Computed band gaps, crystals that contain selenium

Here we list 14 crystals that contain selenium together with their band gaps. The values are results of rVV10 calculations that we run in Quantum ESPRESSO. The crystal structures used here are relaxed beforehand with PBEsol. We take the mean atomic mass from the formula, not from the calculations.

```
crystal         structure  band gap (eV)  mean atomic mass (u)
Bi4SeS                 Pc           0.00                157.83
Sb2TeSeS           P2_1/m           0.00                 96.43
ZnHgSeS              P3m1           0.00                 94.25
Sb4SeS                 Pc           0.00                 99.68
Cd4Te3Se            P-4m2           0.39                113.93
Cd2SeS               P3m1           0.53                 83.96
MgZn2CdSe4           P3m1           0.83                 72.92
Li2HgSiTeSe3           Cc           0.89                 75.88
Zn4Te3Se            P-4m2           0.98                 90.41
Mg3Zn6Cd3Se8S4         Cm           1.07                 65.10
Al2Se3               R-3c           1.32                 58.18
Ca4Te3Se            P-4m2           2.20                 77.76
MgSe             wurtzite           2.48                 51.64
BeSe             wurtzite           3.18                 43.99
```

The table shows a tendency for mean atomic mass to fall where band gap rises. One departure is seen for Cd4Te3Se, whose band gap of 0.39 eV is larger than the 0.00 eV of ZnHgSeS, while its mean atomic mass of 113.93 u is higher than the 94.25 u of ZnHgSeS.